**Computed formation energy and band gap of selected crystals that contain scandium**

Listed are 9 crystals that contain scandium together with their formation energy and band gap. The values were calculated in GPAW with PBEsol. The mean atomic mass is included for reference. It is derived from the composition, not calculated.

| crystal | structure | formation energy (eV/atom) | band gap (eV) | mean atomic mass (u) |
|---|---|---|---|---|
| Y2Sc2AlN5 | C2/m | -1.7011 | 0.2 | 36.5 |
| LuScAl2O6 | P2_1/c | -3.1171 | 3.0 | 37.0 |
| La2Y2ScAl3O12 | P-4 | -3.3947 | 3.5 | 38.7 |
| ScAgO3 | cubic perovskite | -0.8367 | 0.0 | 40.2 |
| Sr2ScReO6 | Fm-3m | -2.7595 | 0.0 | 50.2 |
| LaScAlBiO6 | P4/n | -2.8415 | 2.5 | 51.6 |
| ScTaFe2 | Heusler | -0.2400 | 0.0 | 84.4 |
| CsLuScAsC | P4_2mc | -0.3799 | 0.5 | 88.0 |
| ScGaIn2Te6 | P-6m2 | -0.3057 | 0.0 | 111.0 |

For most pairs of crystals in the table, the one with the larger band gap has the lower formation energy. An exception is CsLuScAsC compared with Sr2ScReO6: its band gap is larger, 0.5 eV against 0.0 eV, yet its formation energy, -0.3799 eV/atom, is higher than the -2.7595 eV/atom of Sr2ScReO6. For the subset of 5 crystals that contain oxygen, the average formation energy amounts to -2.5899 eV/atom, whereas the other crystals give an average of -0.6567 eV/atom.